For each of 7 crystals of space group Cmmm the table gives Debye temperature, Young's modulus, formation energy and longitudinal speed of sound from PET-MAD-S 1.6 calculations run in UPET.

```
crystal    elastic Debye temperature (K)  Young's modulus (GPa)  formation energy (eV/atom)  longitudinal speed of sound (km/s)
Mo4C3                                609                    387                     -0.0444                               7.494
Sc7InN8                              809                    361                     -1.9383                               8.975
Ti2Nb2CN3                            689                    354                     -1.4224                               8.306
TiMo3                                391                    200                     -0.0766                               5.545
NbMo                                 320                    149                     -0.0421                               4.857
AgMo                                 273                    121                      0.5635                               4.565
TaNb                                 173                     64                     -0.0007                               3.441
```

In this table, a higher Debye temperature usually comes with a lower formation energy. The tendency fails for Mo4C3 compared with TiMo3. Its Debye temperature is higher (609 K against 391 K), but its formation energy is higher (-0.0444 eV/atom against -0.0766 eV/atom). No crystal in the table exceeds AgMo in formation energy (0.5635 eV/atom), and none falls below Sc7InN8 (-1.9383 eV/atom).